Computed density of states near the Fermi level and Fermi velocity of selected crystals of space group P6/mmm

We calculated the density of states near the Fermi level and Fermi velocity of 9 crystals of space group P6/mmm with LAK, using VASP. The results are collected in the table. Before these calculations, all structures were relaxed with PBEsol. The mean atomic mass in the table is not a result of the calculations. It follows directly from the formula.

| crystal | mean atomic mass (u) | DOS within 0.2 eV of the Fermi level (states/eV per atom) | mean Fermi velocity (×10⁵ m/s) |
|---|---|---|---|
| ErP2 | 76.40 | 0.9 | 4.3 |
| LaHg2 | 180.03 | 0.7 | 5.6 |
| LaCu2 | 88.67 | 0.6 | 5.7 |
| ZrP2 | 51.06 | 0.5 | 7.7 |
| VB2 | 24.19 | 0.4 | 5.3 |
| YP2 | 50.28 | 0.4 | 9.8 |
| TaB2 | 67.52 | 0.3 | 9.1 |
| NbB2 | 38.18 | 0.3 | 8.7 |
| NaHg2 | 141.39 | 0.3 | 9.9 |

In most cases, the crystals with a higher density of states near the Fermi level are those with a lower Fermi velocity. One exception is LaCu2. Its density of states near the Fermi level is higher than that of VB2 (0.6 states/eV per atom against 0.4 states/eV per atom), and still its Fermi velocity, at 5.7 ×10⁵ m/s, is higher than that of VB2, at 5.3 ×10⁵ m/s.